## Computed elastic constant C11, minimum optical phonon frequency and Debye temperature of crystals of space group P4/mmm

Listed: 9 crystals of space group P4/mmm, with their elastic constant C11, minimum optical phonon frequency and Debye temperature from MACE-MPA-0 calculations in MACE 0.3.16.

| crystal | C11 (GPa) | min. optical phonon at Γ (cm⁻¹) | elastic Debye temperature (K) |
|---|---|---|---|
| TiTaB2 | 421.7 | 167 | 590 |
| YTiAl2O6 | 389.8 | −284 | 725 |
| TiAlIr2 | 381.0 | 73 | 368 |
| Al2Fe6C | 343.2 | 157 | 555 |
| YInN2 | 304.4 | 106 | 500 |
| Ba2SrZr3O9 | 294.2 | −57 | 519 |
| Ba2NbRuO6 | 256.2 | 87 | 449 |
| Sr2TiBiO6 | 255.2 | −264 | 467 |
| NaGa6Pd | 69.0 | 44 | 207 |

Crystals with a higher Debye temperature mostly have a higher elastic constant C11 as well. Counterexample: Ba2SrZr3O9 and TiAlIr2. Debye temperature: 519 K and 368 K. Elastic constant C11: 294.2 GPa and 381.0 GPa. So Ba2SrZr3O9 has the higher Debye temperature and yet the lower elastic constant C11. For the 4 crystals that contain titanium, the elastic constant C11 averages 361.9 GPa. For the remaining crystals it averages 253.4 GPa. Negative entries in the phonon table denote imaginary frequencies. Their presence shows that the structure is not stable in this form.